Calculated lattice parameter a, band gap and density are given for 10 crystals of space group I-4m2 that contain sulfur, using AM05 as implemented in SIESTA.

```
crystal,a (Å),band gap (eV),density (g/cm³)
Zn5TeSe2S2,4.024,1.21,4.9
ZnCd2S3,4.026,1.47,4.6
Cd5Te2SeS2,4.386,0.57,5.4
W4CS,4.530,0.00,15.7
W4SN,4.547,0.00,15.9
W4BS,4.549,0.00,15.4
ZrHfS4,5.027,0.18,4.8
SnAs2Te2S2,5.769,0.00,5.6
SnSb2Te2S2,5.966,0.00,5.8
SnBi2Te2S2,6.064,0.00,6.9
```

Crystals with a larger band gap tend to have a smaller lattice parameter a. For ZrHfS4 and W4CS, the trend is reversed: 0.18 eV against 0.00 eV in band gap, but 5.027 Å against 4.530 Å in lattice parameter a, so the lattice parameter a of ZrHfS4 is larger.